**Crystals that contain copper: elastic constant C33 and formation energy**

We calculated the elastic constant C33 and formation energy of 8 crystals that contain copper with SevenNet-l3i5+D3(BJ), using SevenNet 0.13.0. The results are summarized in the table.

```
crystal    structure  C33 (GPa)  formation energy (eV/atom)
CuAgI2          P3m1         64                      -0.307
CeCuSiH        P-3m1        120                      -0.536
AlCuNCl         P3m1        223                      -0.812
CeCuGeH        P-3m1        119                      -0.594
GaCu2BSe4        I-4         91                      -0.270
Ga2InCuO4      P-6m2        413                      -1.393
Cu2GeSnO6         R3        249                      -1.139
CeCuSnH        P-3m1         82                      -0.479
```

As a rule, the formation energy is lower where the elastic constant C33 is higher, though the trend is not strict. The trend does not hold for CeCuSiH and CeCuGeH. Although CeCuSiH has a higher elastic constant C33 (120 GPa versus 119 GPa), its formation energy is higher, at -0.536 eV/atom compared with -0.594 eV/atom. Along CeCuSiH -0.536 eV/atom, CeCuGeH -0.594 eV/atom, CeCuSnH -0.479 eV/atom, the formation energy follows no single direction as the element moves down its group. Of all entries, Ga2InCuO4 shows the lowest formation energy, -1.393 eV/atom, while GaCu2BSe4 shows the highest, -0.270 eV/atom.